**Crystals that contain lanthanum and their calculated density of states near the Fermi level and net spin moment per atom**

The following table reports calculated density of states near the Fermi level and net spin moment per atom for 6 crystals that contain lanthanum. The calculations were made with vdW-DF-cx, and SIESTA 5.4.2 was used throughout. All structures used here were first relaxed with PBEsol.

| crystal | structure | DOS within 0.2 eV of the Fermi level (states/eV per atom) | net moment per atom (μB) |
|---|---|---|---|
| La2AlFeO6 | R-3 | 0.599 | 0.407 |
| KLaRuSnO6 | F-43m | 0.418 | 0.198 |
| KLaHfRuO6 | F-43m | 0.315 | 0.188 |
| KLaZrRuO6 | F-43m | 0.315 | 0.187 |
| KLaNbRuO6 | F-43m | 0.426 | 0.030 |
| KLaRu2O6 | P4/mmm | 0.692 | 0.000 |

For the crystals listed, knowledge of the density of states near the Fermi level gives little indication of the net spin moment per atom. With respect to density of states near the Fermi level, KLaRuSnO6 and KLaNbRuO6 are almost alike, at 0.418 states/eV per atom and 0.426 states/eV per atom. With respect to net spin moment per atom, they are not: 0.198 μB against 0.030 μB.